This table gives calculated values of the formation energy, density and volume per atom for 10 crystals of space group P6_3/mmc, with every calculation done in SIESTA at the WC level.

```
crystal    formation energy (eV/atom)  density (g/cm³)  volume per atom (Å³)
Zn2AlInO5                     −2.0130              5.7                  11.5
BaAgAs                        −0.8749              6.6                  27.0
BaTiS3                        −1.8993              4.2                  22.1
YAgO2                         −2.4524              5.9                  16.2
InAu2                         −0.1010             15.1                  18.7
Ag3Sn                         −0.0410              9.9                  18.6
RbBiTe2                       −0.6574              6.0                  38.1
VZn3N3                        −0.4932              5.8                  11.8
Ti2InC                        −0.7845              6.2                  14.8
Cu3Sn                         −0.0084              9.2                  13.9
```

Crystals with a higher density tend to have a higher formation energy as well, although this is a general tendency and not a strict rule. Not all crystals fit this pattern, as the case of BaAgAs and VZn3N3 shows: the density of BaAgAs is higher (6.6 g/cm³ against 5.8 g/cm³), while its formation energy is lower (−0.8749 eV/atom against −0.4932 eV/atom). The two ends of the range of density are InAu2, with the highest density of 15.1 g/cm³, and BaTiS3, with the lowest density of 4.2 g/cm³.